Calculated net spin moments per atom for crystals that contain nitrogen

The net spin moments per atom given here for 9 crystals that contain nitrogen were obtained by calculation, using HSE06 as implemented in VASP. The geometries were not relaxed with the method used for the values here, but with PBEsol. The mean atomic mass depends only on the formula and is listed for reference, not as a calculated result.

| crystal | structure | net moment per atom (μB) | mean atomic mass (u) |
|---|---|---|---|
| GdN | zinc blende | 3.50 | 85.6 |
| Nd3InN | Pm-3m | 1.93 | 112.3 |
| Mn3N2 | I4/mmm | 1.91 | 38.6 |
| MnN | rock salt | 1.87 | 34.5 |
| HfCrN2 | P4/mmm | 0.74 | 64.6 |
| Mn2FeC6N6 | P-31m | 0.67 | 21.5 |
| Co3N2 | I4/mmm | 0.16 | 41.0 |
| MnCN2 | P-6m2 | 0.00 | 23.7 |
| FeCN2 | Cmcm | 0.00 | 24.0 |

Crystals with a larger net spin moment per atom mostly have a higher mean atomic mass as well, though not in every case. Not every pair follows the trend. Mn3N2, whose net spin moment per atom is larger than that of HfCrN2 (1.91 μB versus 0.74 μB), has a mean atomic mass of 38.6 u, which is lower than the 64.6 u found for HfCrN2.

Although Nd3InN and Mn3N2 are almost equal in net spin moment per atom (1.93 μB against 1.91 μB), the mean atomic mass of Nd3InN is 112.3 u and that of Mn3N2 is 38.6 u. Averaged over the 3 crystals that contain carbon, the net spin moment per atom is 0.22 μB. For the remaining crystals the mean is 1.69 μB.